For 16 point defects in crystals that contain aluminium, the maximum atomic spin moment and maximum gap near the Fermi level were calculated with PBE in VASP. The results are given below. All structures had previously been relaxed with PBEsol.

| crystal | crystal structure | defect | max. spin moment of an atom (μB) | max. gap near the Fermi level (eV) |
|---|---|---|---|---|
| ScAlTeC | R3m | Sc vacancy, cell of 27 atoms | 0.279 | 0.4 |
| YAlIn2N4 | Pm | Cd-doped, cell of 32 atoms | 0.137 | 0.8 |
| AlIn2Cu3O6 | C2/m | Cu vacancy (4-fold site), cell of 35 atoms | 0.155 | 0.9 |
| Al2AsP | R3m | As vacancy, +1.2% biaxial strain in the (0001) plane, cell of 51 atoms | 0.099 | 1.1 |
| Al2TeSe | – | 11.1% As, sheet | 0.213 | 1.2 |
| ScAlB2N4 | Pm | Al vacancy, cell of 31 atoms | 0.250 | 1.6 |
| Al2CO | P-6m2 | Ti-doped, cell of 32 atoms | 0.607 | 1.7 |
| AlGa2InO6 | Cm | Cd-doped, cell of 30 atoms | 0.159 | 2.0 |
| TaNbAl2N4O2 | P1 | C-doped, cell of 30 atoms | 0.295 | 2.1 |
| Al2B3N5 | C2 | N vacancy (site 2 of 3), cell of 29 atoms | 0.181 | 2.1 |
| ScAl3Ga2N6 | Cm | Ga vacancy (site 1 of 2), cell of 35 atoms | 0.433 | 2.4 |
| AlTlF4 | I4/mcm | O-doped, cell of 24 atoms | 0.396 | 3.2 |
| AlPO4 | I-4 | Ge-doped, cell of 30 atoms | 0.311 | 3.2 |
| TaNbAl2O8 | Cm | Al vacancy (site 1 of 2), cell of 35 atoms | 0.443 | 3.3 |
| Zn2Al3GaO8 | R-3m | Zn vacancy, cell of 27 atoms | 0.385 | 3.5 |
| YAlO3 | Imma | Y vacancy, cell of 39 atoms | 0.441 | 4.6 |

Ti-doped Al2CO shows the largest maximum atomic spin moment in the table (0.607 μB). The smallest maximum atomic spin moment belongs to the As vacancy in Al2AsP (0.099 μB). In general, a larger maximum gap near the Fermi level goes with a larger maximum atomic spin moment in this table. The tendency does not hold for Ge-doped AlPO4 and Ti-doped Al2CO. Although Ge-doped AlPO4 has a larger maximum gap near the Fermi level (3.2 eV against 1.7 eV), its maximum atomic spin moment is smaller (0.311 μB against 0.607 μB). Splitting the table, the 3 crystals that contain indium give a mean maximum atomic spin moment of 0.150 μB and the others a mean of 0.333 μB.